### Density of states near the Fermi level and net spin moment per atom across crystals that contain titanium

The table lists the density of states near the Fermi level and net spin moment per atom of 7 crystals that contain titanium, which we calculate with r2SCAN in the unnamed plane-wave code. All crystal structures are relaxed beforehand with PBEsol.

| crystal | structure | DOS within 0.2 eV of the Fermi level (states/eV per atom) | net moment per atom (μB) |
|---|---|---|---|
| Ti2Co2SiGe | P-6m2 | 0.67 | 0.86 |
| Ti2Al3Co3 | R3m | 0.85 | 0.64 |
| TiAu | Pmma | 0.68 | 0.51 |
| LaTiPb4 | P6/mmm | 0.68 | 0.39 |
| ZrTiCoSi2 | I-4m2 | 0.57 | 0.32 |
| HfTi3CrN5 | I4mm | 0.35 | 0.25 |
| TiTaO4 | P-4m2 | 0.39 | 0.16 |

Ti2Al3Co3 has the highest density of states near the Fermi level in the table (0.85 states/eV per atom), and HfTi3CrN5 has the lowest density of states near the Fermi level (0.35 states/eV per atom). The density of states near the Fermi level mostly increases along with the net spin moment per atom: a larger net spin moment per atom usually comes with a higher density of states near the Fermi level.

Ti2Co2SiGe departs from this trend: its net spin moment per atom is larger than that of TiAu (0.86 μB against 0.51 μB), yet its density of states near the Fermi level is lower (0.67 states/eV per atom against 0.68 states/eV per atom). The 3 crystals that contain cobalt have a mean density of states near the Fermi level of 0.70 states/eV per atom, and the others one of 0.53 states/eV per atom.